Calculated elastic constant C11 and minimum optical phonon frequency of crystals that contain iron

This table brings together 10 crystals that contain iron and reports their elastic constant C11 and minimum optical phonon frequency, which we compute with PET-OMat-S in UPET 0.3.1.

```
crystal    structure  C11 (GPa)  min. optical phonon at Γ (cm⁻¹)
MnFeNi9Pt       P4mm      256.1                             92.2
InFe3O6           R3      293.7                            137.8
La2AlFeO6     P4/mmm      253.9                             73.9
TlFe3Se3      P6_3/m       32.0                             22.7
InFeCuMo        P4mm       70.6                            125.0
Mn2Fe3Co        P3m1      336.1                             84.4
ThFe2H2       P6/mmm      169.3                            110.8
DyFePd4        P-6m2      177.9                            -47.2
BaFe2AsP        I4mm      143.0                             89.1
FeNi4S8         R-3m      130.8                             69.4
```

The minimum optical phonon frequency varies from crystal to crystal without any evident link to the elastic constant C11. At the top of the range in minimum optical phonon frequency stands InFe3O6 with 137.8 cm⁻¹. At the bottom stands DyFePd4 with -47.2 cm⁻¹. A minus sign in the phonon frequencies of this table indicates an imaginary frequency, which means the structure is not stable in this form.